Below are formation energy, density and mean nearest-neighbour distance of 9 crystals that contain hafnium. All values come from LDA calculations run in VASP.

| crystal | structure | formation energy (eV/atom) | density (g/cm³) | mean nearest-neighbour distance (Å) |
|---|---|---|---|---|
| Sr2HfTiO6 | Amm2 | -3.67 | 6.6 | 2.059 |
| HfSi2SnO8 | Pmmm | -2.93 | 6.8 | 1.832 |
| Zr3HfTe2S2O4 | P1 | -2.51 | 7.1 | 2.274 |
| HfSn3O8 | C2/m | -2.51 | 7.6 | 2.048 |
| HfTeSe | P3m1 | -1.07 | 8.3 | 2.702 |
| ZrHfO4 | R-3m | -3.91 | 8.8 | 2.161 |
| HfWSi4 | F222 | -0.46 | 9.2 | 2.529 |
| HfTa3Si4 | Pmma | -0.35 | 11.1 | 2.583 |
| Hf2N | rutile | -1.55 | 14.0 | 2.194 |

The formation energy and the mean nearest-neighbour distance tend to rise together, with some exceptions. Not every pair follows this. For HfSi2SnO8 the formation energy is -2.93 eV/atom, for ZrHfO4 it is -3.91 eV/atom, yet the mean nearest-neighbour distance of HfSi2SnO8, at 1.832 Å, is smaller than the 2.161 Å of ZrHfO4.